Effective hole mass, effective electron mass and band gap across crystals that contain antimony

For 12 crystals that contain antimony, we calculated the effective hole mass, effective electron mass and band gap with GLLB-SC in GPAW 26.7.0, and the results are gathered in the table below. Before these calculations, the structures were relaxed with a different method, rev-vdW-DF2. The mean atomic mass is simply worked out from the formula, so it is not a result of the calculations.

```
crystal	structure	hole mass (mₑ)	electron mass (mₑ)	mean atomic mass (u)	band gap (eV)
Sn2BiSb3Te8	Pm	0.07	0.12	131	0.419
Ge2BiSb3S8	Cm	0.79	0.36	70	0.379
B6SbN5	R32	0.39	0.90	21	1.861
GeBiSbTe4	P2_1/m	0.08	0.14	131	0.721
Sn2BiSb3Te8	Cm	0.07	0.12	131	0.395
GeBi2Sb2S7	P-3m1	0.44	0.27	80	0.974
BiSbSe2S	Cm	0.35	0.21	104	0.881
GeBiSb3Te7	P3m1	0.05	0.13	128	0.435
GeSnSb4Te8	C2/m	0.05	0.12	121	0.348
SrPbSbI	R3m	0.59	0.34	136	2.104
GeBi3SbS7	P3m1	0.46	0.29	87	1.169
GeBi3SbTe7	P3m1	0.10	0.14	143	0.714
```

There is a general tendency for the effective electron mass to be larger in crystals whose band gap is larger. Not every pair follows this. Although GeBiSbTe4 has a larger band gap than Ge2BiSb3S8 (0.721 eV against 0.379 eV), its effective electron mass is smaller (0.14 mₑ against 0.36 mₑ). For the band gap, the two extremes are SrPbSbI, at 2.104 eV, and GeSnSb4Te8, at 0.348 eV.